Results for crystals that contain indium: band gaps

For 10 crystals that contain indium, the table gives the band gaps. The values come from calculations with HSE12, carried out in VASP. A separate relaxation with r2SCAN supplied the crystal structures. The formula alone fixes the mean atomic mass listed in the table.

| crystal | structure | mean atomic mass (u) | band gap (eV) |
|---|---|---|---|
| ZnGa2In2CuO8 | Pm | 44.7 | 2.53 |
| InGaZnO4 | R3m | 44.8 | 3.47 |
| In2O3 | C2/m | 55.5 | 2.99 |
| In2BP3 | I-4m2 | 55.6 | 1.31 |
| InP | rock salt | 72.9 | 0.00 |
| In4CdP4Se | R3m | 77.5 | 1.50 |
| In2AsP | P4/mmm | 83.9 | 0.00 |
| In2AsP | P4/nmm | 83.9 | 0.00 |
| Ga2In5As7 | R3m | 88.4 | 0.61 |
| InAs | rock salt | 94.9 | 0.00 |

The mean atomic mass hardly separates In2O3 (55.5 u) from In2BP3 (55.6 u). The band gap does, with 2.99 eV against 1.31 eV. As a rule, a higher mean atomic mass goes with a smaller band gap, though the rule need not hold for every pair. Ga2In5As7 and InP form an exception. The mean atomic mass of Ga2In5As7 (88.4 u) is higher than that of InP (72.9 u). Even so, the band gap of Ga2In5As7 (0.61 eV) is larger than that of InP (0.00 eV). Of the crystals in the table, 3 contain oxygen. Their band gap averages 3.00 eV, against 0.49 eV for the others.